## Worked example on films with (10-10) faces: density of states near the Fermi level and work function

The values in the table were not taken from experiment but calculated with PBEsol in the unnamed code: they gave the density of states near the Fermi level and work function of 21 films with (10-10) faces.

```
crystal,crystal structure,film,DOS within 0.2 eV of the Fermi level (states/eV per atom),work function (eV)
Ti2Ga(10-10),–,"8 Å, Ga at the surface",1.607,3.929
InNi3(10-10),P6_3/mmc,4.6 Å,1.297,4.520
FeNi(10-10),R-3m,5.0 Å,1.080,4.676
IrMo(10-10),R-3m,3.9 Å,1.048,4.816
W2Mo(10-10),CdI2 type,3.9 Å,1.015,4.342
MgSc2N(10-10),P6_3/mmc,13.9 Å,0.951,3.161
YMgAg(10-10),P-62m,13.1 Å,0.936,3.275
Mn2P(10-10),P-62m,10.4 Å,0.883,4.421
Mo2C(10-10),P-31m,9.0 Å,0.860,4.505
CsKRhF6(10-10),–,"10 Å, Cs at the surface",0.817,4.410
HfFeGe(10-10),P-62m,5.6 Å,0.742,3.859
Ta2N(10-10),P-31m,4.6 Å,0.721,3.771
CoCuSn2(10-10),P-3m1,6.9 Å,0.663,4.272
Ta2C(10-10),CdI2 type,13.4 Å,0.643,3.712
Ir3W(10-10),P6_3/mmc,9.5 Å,0.604,5.145
ZrTi2N3(10-10),P-3m1,8.0 Å,0.541,4.053
Pd3PtTe4(10-10),–,"7 Å, Te at the surface",0.488,4.689
Ta2AlC(10-10),P6_3/mmc,13.3 Å,0.468,4.235
V2N3(10-10),P-3m1,9.6 Å,0.396,3.599
Zr2CN(10-10),R-3m,3.8 Å,0.386,2.592
Mg3NiO4(10-10),–,"12 Å, Ni at the surface",0.307,5.554
```

Of all entries, Ti2Ga(10-10) had the highest density of states near the Fermi level (1.607 states/eV per atom) and Mg3NiO4(10-10) the lowest density of states near the Fermi level (0.307 states/eV per atom). Comparing the columns for density of states near the Fermi level and work function revealed no clear tendency in either direction.